## Crystals of space group Pm that contain nitrogen: calculated minimum direct gap and electronic permittivity

The minimum direct gap and electronic permittivity of 7 crystals of space group Pm that contain nitrogen were obtained from r2SCAN calculations performed with the unnamed plane-wave code and are collected in the table. The crystal structures had been relaxed beforehand with PBE.

\begin{tabular}{lrr}
\hline
crystal & minimum direct gap (eV) & electronic relative permittivity \\
\hline
Hf5GeN8 & 1.7 & 6.052 \\
Si5GeN8 & 4.6 & 4.163 \\
ZnAl6SiN8 & 4.4 & 4.417 \\
SiGe5N8 & 2.7 & 4.747 \\
Ge5SnN8 & 1.7 & 5.193 \\
HfGe5N8 & 2.0 & 5.241 \\
Si2GeN4 & 4.1 & 4.289 \\
\hline
\end{tabular}

The electronic permittivity ranges from 4.163 for Si5GeN8 to 6.052 for Hf5GeN8. A tendency is observed for the minimum direct gap to be smaller where the electronic permittivity is higher.

ZnAl6SiN8 goes against this: its electronic permittivity is higher than that of Si2GeN4 (4.417 against 4.289), yet its minimum direct gap is larger (4.4 eV against 4.1 eV). For the 4 entries that contain silicon, the electronic permittivity averages 4.404. The remaining entries average 5.495.